For 9 crystals that contain selenium, the minimum direct gap and density were computed at the PBEsol level with VASP. The table gives the results.

| crystal | structure | minimum direct gap (eV) | density (g/cm³) |
|---|---|---|---|
| K2Se | antifluorite | 2.257 | 2.361 |
| Mg4Cd3Se3S4 | R3m | 1.203 | 3.799 |
| MgZn2Te2Se | Imm2 | 1.164 | 4.919 |
| Zn3Pb2SeS4 | Imm2 | 1.153 | 5.476 |
| Re2MoSe4 | P1 | 1.151 | 8.994 |
| Zn3HgTe2SeS | Cm | 0.385 | 6.150 |
| BeAg2SnSe4 | I-4 | 0.364 | 5.743 |
| Pb5Te2Se2S | Imm2 | 0.198 | 8.236 |
| SnPb3Te2Se2 | C2/m | 0.165 | 7.916 |

The density is highest for Re2MoSe4 at 8.994 g/cm³ and lowest for K2Se at 2.361 g/cm³. In most pairs of crystals, the one with the larger minimum direct gap has the lower density.

An exception appears between Re2MoSe4 (minimum direct gap 1.151 eV, density 8.994 g/cm³) and BeAg2SnSe4 (minimum direct gap 0.364 eV, density 5.743 g/cm³). The minimum direct gap is larger for Re2MoSe4, but its density is higher. The mean density is 7.209 g/cm³ for the 3 crystals that contain lead and 5.328 g/cm³ for the remaining ones.